**Table of crystals of space group F-43m that contain oxygen with net spin moments per atom**

Below are 8 crystals of space group F-43m that contain oxygen. The columns give their net spin moments per atom. These values come from PBE calculations in GPAW 26.7.0. Mean atomic mass is taken from the formula. It is not part of the computed results.

```
crystal     mean atomic mass (u)  net moment per atom (μB)
MgCr4O8                    27.71                      0.77
Al4CdCuO8                  29.42                      0.07
BaNbCrPbO6                 58.54                      0.30
CuSO4                      26.60                      0.17
TaFeGePbO6                 61.26                      0.50
CaNbFePbO6                 49.20                      0.50
MnFe5O8                    33.01                      0.64
LaTiRuSnO6                 50.26                      0.10
```

- The net spin moment per atom ranges from 0.07 μB to 0.77 μB. The low end is Al4CdCuO8. The high end is MgCr4O8.
- Knowing the mean atomic mass does not help to predict the net spin moment per atom for these crystals.
- Split the table by whether the crystals contain iron. The 3 that do have a mean net spin moment per atom of 0.55 μB. The rest have 0.28 μB.